### Calculated maximum shift of a host atom and outward shift of the neighbours for point defects in crystals that contain titanium

Below are 10 point defects in crystals that contain titanium. For each, maximum shift of a host atom and outward shift of the neighbours were computed with MACE-MPA-0 in MACE.

| crystal | crystal structure | defect | max. shift of a host atom (Å) | mean outward shift of neighbours (Å) |
|---|---|---|---|---|
| SrTiO3 | I4/mcm | Sr-on-Ti antisite, cell of 40 atoms | 0.548 | 0.247 |
| Ti | fcc | Ti vacancy, cell of 35 atoms | 0.070 | -0.008 |
| TiWBi2O8 | C2 | Bi vacancy (site 1 of 2), cell of 23 atoms | 0.338 | 0.152 |
| Ti3GeO8 | Cm | O vacancy (site 6 of 8), cell of 35 atoms | 0.266 | 0.208 |
| TiTaAl6 | Cmmm | Al vacancy (site 1 of 3), cell of 31 atoms | 0.041 | -0.021 |
| TiNbC2 | R-3m | C vacancy, cell of 27 atoms | 0.135 | 0.114 |
| TiSiC2 | R3m | C vacancy (next to 1 Si and 3 Ti), cell of 27 atoms | 0.285 | 0.026 |
| HfTiSi2 | P2_1/m | Ti vacancy, cell of 31 atoms | 0.081 | -0.047 |
| TiO2 | P4_2/mnm | O vacancy, cell of 23 atoms | 0.383 | 0.313 |
| TiPd5Si | P4/mmm | Pd-on-Si antisite, cell of 28 atoms | 0.110 | 0.098 |

Sort the rows by maximum shift of a host atom, and the outward shift of the neighbours mostly rises along with it. The C vacancy in TiSiC2 and the C vacancy in TiNbC2 go against this. The C vacancy in TiSiC2 has the larger maximum shift of a host atom (0.285 Å against 0.135 Å) but the smaller outward shift of the neighbours (0.026 Å against 0.114 Å). The mean outward shift of the neighbours is 0.230 Å for the 4 crystals that contain oxygen, and 0.027 Å for the rest. At the top for outward shift of the neighbours stands the O vacancy in TiO2, with 0.313 Å. At the bottom stands the Ti vacancy in HfTiSi2, with -0.047 Å.